For 7 crystals that contain niobium, band gap on the k-point mesh and net spin moment per atom were calculated with r2SCAN using VASP 6.6.1. The results are given below. Prior to these calculations, all structures had been relaxed with PBE+U. Gaps under 0.1 eV are given as zero.

\begin{tabular}{lrrr}
\hline
crystal & structure & gap on the k-point mesh (eV) & net moment per atom (μB) \\
\hline
NbMnBi3O9 & P2\_1 & 1.23 & 0.214 \\
NbMn3AgO6 & R-3c & 1.12 & 0.000 \\
Nb4Fe3O12F2 & R-3m & 1.00 & 0.571 \\
YNb2CoO8 & P2/c & 0.98 & 0.000 \\
Mg2Nb2FeO8 & C2/c & 0.64 & 0.308 \\
Sr3NbCoO7 & Aea2 & 0.44 & 0.000 \\
Nb2VFeO8 & Imm2 & 0.37 & 0.250 \\
\hline
\end{tabular}

Mean net spin moment per atom: 0.376 μB for the 3 crystals that contain iron, 0.053 μB for the remaining ones. In this table, band gap on the k-point mesh and net spin moment per atom appear unrelated.